Maximum gap near the Fermi level and maximum atomic spin moment of point defects in crystals that contain silicon

The table lists 6 point defects in crystals that contain silicon with their maximum gap near the Fermi level and maximum atomic spin moment. We calculate all values with PBE+D3(BJ) in VASP. All structures are first relaxed with r2SCAN. Only then do we compute the values.

```
crystal   crystal structure                                     defect  max. gap near the Fermi level (eV)  max. spin moment of an atom (μB)
Si5GeN8                 I-4                                     10% In                               2.873                               0.1
ZnSiCl6                 R-3               Zn vacancy, cell of 31 atoms                               2.634                               0.1
Si3N4                P6_3/m  N vacancy (site 2 of 2), cell of 41 atoms                               2.440                               0.1
Cs2SiF6               Fm-3m          Cu interstitial, cell of 37 atoms                               2.210                               0.3
Si3Ge3N8                 Pm                  C-doped, cell of 28 atoms                               2.190                               0.4
Ge2SiN4               I-42d               Si vacancy, cell of 27 atoms                               1.666                               0.5
```

Group the crystals. Those that contain germanium (3 of them) average 0.3 μB in maximum atomic spin moment. The remaining ones average 0.2 μB. Crystals with a larger maximum gap near the Fermi level mostly have a smaller maximum atomic spin moment.